## Table of electron affinity, band gap and ionisation energy for films with (11-20) faces

Listed below are 12 films with (11-20) faces with their electron affinity, band gap and ionisation energy. These are calculated values, obtained with r2SCAN in the unnamed code. The calculations used crystal structures that had previously been relaxed with LDA.

\begin{tabular}{lrrrrr}
\hline
crystal & crystal structure & film & electron affinity (eV) & band gap (eV) & ionisation energy (eV) \\
\hline
MgSiO3(11-20) & R-3 & 9.4 Å & 2.48 & 4.520 & 7.0 \\
Hg2AsI(11-20) & R3m & 6.7 Å & 3.70 & 1.872 & 5.6 \\
SiGe3(11-20) & R3m & 5.9 Å, H-capped & 3.04 & 1.737 & 4.8 \\
MgSnTeS(11-20) & R3m & 6.1 Å & 3.29 & 1.706 & 5.0 \\
In2S3(11-20) & R-3 & 12.9 Å & 5.32 & 1.555 & 6.9 \\
Zr2SN2(11-20) & P6\_3/mmc & 3.6 Å & 4.13 & 1.323 & 5.4 \\
Ga5AsP2N2(11-20) & R3m & 5.4 Å & 4.36 & 1.020 & 5.4 \\
Al2InBSb4(11-20) & R3m & 8.4 Å & 4.10 & 0.741 & 4.8 \\
In4As3N(11-20) & R3m & 6.1 Å & 4.38 & 0.703 & 5.1 \\
MgSnN2(11-20) & R3m & 8.4 Å & 4.66 & 0.465 & 5.1 \\
Ga2AsP(11-20) & R3m & 5.8 Å & 4.94 & 0.442 & 5.4 \\
Si3Ge3Sn2C2(11-20) & R3m & 3.7 Å & 4.40 & 0.301 & 4.7 \\
\hline
\end{tabular}

At 4.520 eV, the band gap of MgSiO3(11-20) is the largest in the table. That of Si3Ge3Sn2C2(11-20), at 0.301 eV, is the smallest. There is a general tendency for the band gap to be smaller where the electron affinity is larger. An exception can be seen in In2S3(11-20), whose electron affinity (5.32 eV) is larger than that of In4As3N(11-20) (4.38 eV), while its band gap (1.555 eV) is larger than that of In4As3N(11-20) (0.703 eV). Of the crystals in the table, 3 contain magnesium. Their mean band gap is 2.230 eV, while that of the others is 1.077 eV.